### Calculated band gap and formation energy of crystals that contain aluminium

The table lists the band gap and formation energy of 8 crystals that contain aluminium, as calculated at the PBEsol level with Quantum ESPRESSO 7.5. The column for the mean atomic mass is given by the formula and does not depend on the calculations.

```json
[
  {"crystal": "Al2O3 (Pbcn)", "band gap (eV)": 5.501, "formation energy (eV/atom)": -3.02, "mean atomic mass (u)": 20.39},
  {"crystal": "Mg3AlGaO6 (R3m)", "band gap (eV)": 3.020, "formation energy (eV/atom)": -2.52, "mean atomic mass (u)": 24.15},
  {"crystal": "Sc4AlGa2BN8 (P1)", "band gap (eV)": 1.429, "formation energy (eV/atom)": -1.19, "mean atomic mass (u)": 29.32},
  {"crystal": "Al2InN3 (Cmc2_1)", "band gap (eV)": 1.489, "formation energy (eV/atom)": -0.95, "mean atomic mass (u)": 35.13},
  {"crystal": "Al5Ga3As5N3 (Cm)", "band gap (eV)": 0.000, "formation energy (eV/atom)": -0.37, "mean atomic mass (u)": 47.54},
  {"crystal": "AlGa2In3N6 (P31m)", "band gap (eV)": 0.557, "formation energy (eV/atom)": -0.39, "mean atomic mass (u)": 49.58},
  {"crystal": "AlGaAsP (Pm)", "band gap (eV)": 1.114, "formation energy (eV/atom)": -0.42, "mean atomic mass (u)": 50.65},
  {"crystal": "AlIn4Sb2As3 (C2)", "band gap (eV)": 0.000, "formation energy (eV/atom)": -0.17, "mean atomic mass (u)": 95.45}
]
```

A larger band gap is, in most cases, accompanied by a lower formation energy. A departure from this tendency is seen for Al2InN3 and Sc4AlGa2BN8. Although the band gap of Al2InN3 (1.489 eV) is larger than that of Sc4AlGa2BN8 (1.429 eV), its formation energy is higher, at -0.95 eV/atom against -1.19 eV/atom.

The highest formation energy in the table is found for AlIn4Sb2As3 (-0.17 eV/atom), and the lowest for Al2O3 (-3.02 eV/atom). The 3 crystals that contain arsenic have a mean formation energy of -0.32 eV/atom, while the mean for the others is -1.61 eV/atom.

No conclusion on whether each of these crystals can be made is drawn from calculations of this kind. Some exist only on paper.